**Band gap and formation energy of crystals that contain strontium**

For 8 crystals that contain strontium, the band gap and formation energy were calculated with PBEsol using GPAW 26.7.0, and the results are given below. The mean atomic mass was not a result of the calculations. It followed directly from the formula.

| crystal | structure | band gap (eV) | mean atomic mass (u) | formation energy (eV/atom) |
|---|---|---|---|---|
| BaSrZrNbO6 | F-43m | 0.0 | 50.51 | -3.1391 |
| Sr4Ca4GeSn3 | Pm | 0.3 | 78.30 | -0.6868 |
| Sr2Fe4P3Br3 | Amm2 | 0.0 | 60.94 | -0.6065 |
| SrCaZrTiO6 | F-43m | 2.5 | 36.28 | -3.2336 |
| SrInPb2O6 | Fm-3m | 0.0 | 71.28 | -0.8342 |
| BaSrZr2O6 | Imm2 | 3.5 | 50.34 | -3.3755 |
| SrRhSnO4 | I4mm | 0.0 | 53.32 | -1.4497 |
| SrZnNF | P4/nmm | 1.4 | 46.50 | -1.5898 |

A larger band gap generally went together with a lower formation energy. Against this tendency, the formation energy of Sr4Ca4GeSn3 (-0.6868 eV/atom) was higher than that of BaSrZrNbO6 (-3.1391 eV/atom), even though its band gap was larger (0.3 eV against 0.0 eV). The 3 crystals that contain zirconium had a mean band gap of 2.0 eV, the others one of 0.3 eV.

Calculations of this kind did not show whether all of these crystals can be made, and some exist only on paper.